## Calculated maximum shift of a host atom and outward shift of the neighbours for point defects in crystals that contain gallium

The table lists the maximum shift of a host atom and outward shift of the neighbours of 8 point defects in crystals that contain gallium, calculated with PBEsol in VASP 6.6.1.

| crystal | crystal structure | defect | max. shift of a host atom (Å) | mean outward shift of neighbours (Å) |
|---|---|---|---|---|
| AlGaCu2O4 | P-3m1 | Cu-on-Al antisite, −1.2% biaxial strain in the (0001) plane, cell of 32 atoms | 0.084 | 0.08 |
| Ga5As3P2 | Imm2 | As-on-P antisite, cell of 30 atoms | 0.074 | 0.07 |
| Al2Ga4P3N3 | P3m1 | Ga-on-P antisite (site 2 of 3), cell of 36 atoms | 0.197 | 0.05 |
| Al2GaInP4 | R3m | P-on-Ga antisite, cell of 32 atoms | 0.135 | -0.04 |
| ZnAl2Ga2Pt | R3m | Ga vacancy (4-fold site), cell of 23 atoms | 0.233 | -0.09 |
| AlGaInP3 | P3m1 | P vacancy (next to 3 Al and 1 Ga), cell of 23 atoms | 0.510 | -0.14 |
| Al2GaInO6 | R3 | Al-on-In antisite, cell of 40 atoms | 0.217 | -0.16 |
| AlGa2Sb3 | Imm2 | Sb vacancy (next to 2 Al and 2 Ga), cell of 29 atoms | 0.697 | -0.42 |

A larger maximum shift of a host atom generally goes with a smaller outward shift of the neighbours in this set. The tendency does not hold for the Cu-on-Al antisite in AlGaCu2O4 relative to the As-on-P antisite in Ga5As3P2: with 0.084 Å against 0.074 Å, the Cu-on-Al antisite in AlGaCu2O4 has the larger maximum shift of a host atom, but its outward shift of the neighbours of 0.08 Å is larger than that of the As-on-P antisite in Ga5As3P2, 0.07 Å. The smallest outward shift of the neighbours in the table is that of the Sb vacancy in AlGa2Sb3 (-0.42 Å), and the largest outward shift of the neighbours is that of the Cu-on-Al antisite in AlGaCu2O4 (0.08 Å).